# Calculated entropy at 298 K and Young's modulus for crystals that contain gallium

The table lists the entropy at 298 K and Young's modulus of 10 crystals that contain gallium, calculated with PBEsol in VASP.

\begin{tabular}{lrrr}
\hline
crystal & structure & entropy at 298 K (J/(K·mol of atoms)) & Young's modulus (GPa) \\
\hline
LiGaO2 & R-3m & 16.48 & 203 \\
Ga2PN & P-4m2 & 22.49 & 167 \\
VGaFe2 & Heusler & 24.19 & 339 \\
AlGa2P3 & P3m1 & 24.69 & 126 \\
Al2GaSb2P & Cm & 31.53 & 87 \\
GaIn2N3 & I-4m2 & 20.89 & 170 \\
GaIn3P4 & P-43m & 30.84 & 93 \\
Ga2InAs3 & Imm2 & 35.23 & 91 \\
LiGaSi & half-Heusler & 24.67 & 121 \\
GaHO2 & Pmn2\_1 & 12.39 & 253 \\
\hline
\end{tabular}

The Young's modulus ranges from 87 GPa for Al2GaSb2P to 339 GPa for VGaFe2. As a rule, the Young's modulus is lower where the entropy at 298 K is higher, with some exceptions. Compared with LiGaO2, VGaFe2 has the higher entropy at 298 K (24.19 J/(K·mol of atoms) against 16.48 J/(K·mol of atoms)) and still the higher Young's modulus (339 GPa against 203 GPa). For VGaFe2 and LiGaSi, the entropy at 298 K is close, at 24.19 J/(K·mol of atoms) and 24.67 J/(K·mol of atoms). The Young's modulus, at 339 GPa and 121 GPa, is not. A mean Young's modulus of 118 GPa holds for the 4 crystals that contain phosphorus, and one of 196 GPa for the others.